## Calculated band gap, volume per atom and formation energy of crystals of space group Imm2 that contain germanium

Below, 10 crystals of space group Imm2 that contain germanium are listed together with their band gap, volume per atom and formation energy, which were obtained from LAK calculations in VASP.

| crystal | band gap (eV) | volume per atom (Å³) | formation energy (eV/atom) |
|---|---|---|---|
| Ge3Sn3Pb4 | 0.00 | 36.7 | 0.13 |
| Si2GeSnC2 | 0.00 | 15.5 | 0.44 |
| Si3Ge5Pb2 | 0.00 | 26.2 | 0.19 |
| Si3Ge5Sn2 | 0.62 | 25.2 | 0.08 |
| Si2Ge | 1.16 | 21.4 | 0.02 |
| Ti2SiGeO8 | 2.08 | 9.7 | −2.83 |
| SiGeSn2O8 | 2.71 | 10.5 | −2.09 |
| Zr2SiGeO8 | 3.12 | 10.9 | −2.93 |
| HfSiGeSnO8 | 3.28 | 10.6 | −2.55 |
| Hf2SiGeO8 | 3.34 | 10.7 | −3.02 |

The lowest formation energy was calculated for Hf2SiGeO8 and the highest for Si2GeSnC2, with values of −3.02 eV/atom and 0.44 eV/atom respectively. Crystals with a larger band gap tend to have a lower formation energy. An exception is found in SiGeSn2O8 and Ti2SiGeO8: the band gap of SiGeSn2O8 is larger (2.71 eV against 2.08 eV), yet its formation energy is higher (−2.09 eV/atom against −2.83 eV/atom).

It is not shown by calculations of this kind whether all of these crystals can be made, and some of them exist only on paper.